## Computed surface energy and mean nearest-neighbour distance of selected films that contain arsenic

This table gives calculated values of the surface energy and mean nearest-neighbour distance for 8 films that contain arsenic. All calculations were carried out with PET-MAD-S 1.6+D3(BJ) in UPET 0.3.1.

\begin{tabular}{lrrrr}
\hline
crystal & crystal structure & film & surface energy (J/m²) & mean nearest-neighbour distance (Å) \\
\hline
Al4GaAs5(100) & I-4 & 9.0 Å & 1.56 & 2.476 \\
Ga3In2SbAs4(100) & I-4m2 & 8.4 Å & 0.68 & 2.515 \\
GaInSbAs(11-20) & R3m & 6.5 Å & 0.71 & 2.527 \\
Al2GaBSb2As2(010) & Cm & 8.0 Å & 0.81 & 2.311 \\
CaCd2As2(11-20) & P-3m1 & 6.6 Å & 0.96 & 2.727 \\
In5As2P3(11-20) & R3m & 8.4 Å & 0.77 & 2.549 \\
AlAs(110) & zinc blende & 14.2 Å & 1.00 & 2.433 \\
AlBSbAs(11-20) & R3m & 3.9 Å & 0.87 & 2.151 \\
\hline
\end{tabular}

The surface energy and the mean nearest-neighbour distance do not appear to be related in any clear way for these crystals. The highest surface energy here is that of Al4GaAs5(100), 1.56 J/m², and the lowest is found for Ga3In2SbAs4(100), 0.68 J/m².